Densities of crystals of space group Fm-3m

Table 1 lists the densities of 12 crystals of space group Fm-3m, calculated at the PBE level with VASP. The column of mean atomic masses follows from the composition alone and required no calculation.

| crystal | mean atomic mass (u) | density (g/cm³) |
|---|---|---|
| CuW3 | 154 | 16.7 |
| Te7Se | 122 | 7.4 |
| Zr7Ge | 89 | 6.8 |
| HfSi3 | 66 | 6.5 |
| PbI7 | 137 | 6.3 |
| La2RuP6 | 63 | 5.6 |
| CsAs3 | 89 | 5.6 |
| AgI6 | 124 | 5.4 |
| ZnS3 | 40 | 4.2 |
| YTl2OsC6N6 | 53 | 4.1 |
| Si3B | 24 | 3.1 |
| SrP10 | 36 | 2.6 |

At 16.7 g/cm³, the density of CuW3 is the highest in the table. That of SrP10, 2.6 g/cm³, is the lowest. Across the table, density and mean atomic mass broadly rise together. For HfSi3 and AgI6, the trend does not hold: the density is 6.5 g/cm³ for HfSi3 and 5.4 g/cm³ for AgI6, whereas the mean atomic mass is 66 u and 124 u, respectively, so the mean atomic mass of HfSi3 is lower. The lower density of AgI6 compared with HfSi3, despite its heavier atoms, follows from its volume per atom of 38.29 Å³ against 16.79 Å³. As density equals mean atomic mass divided by volume per atom, the larger volume accounts for the difference. Nor does the tendency hold for Te7Se and PbI7. Here the density of Te7Se, 7.4 g/cm³, is higher than the 6.3 g/cm³ of PbI7, but the corresponding mean atomic mass values are 122 u and 137 u, so the mean atomic mass of Te7Se is lower. Despite heavier atoms, PbI7 falls below Te7Se in density. Each atom of PbI7 occupies 35.84 Å³, compared with 27.24 Å³ in Te7Se, and since density is mean atomic mass over volume per atom, this larger volume decides the comparison.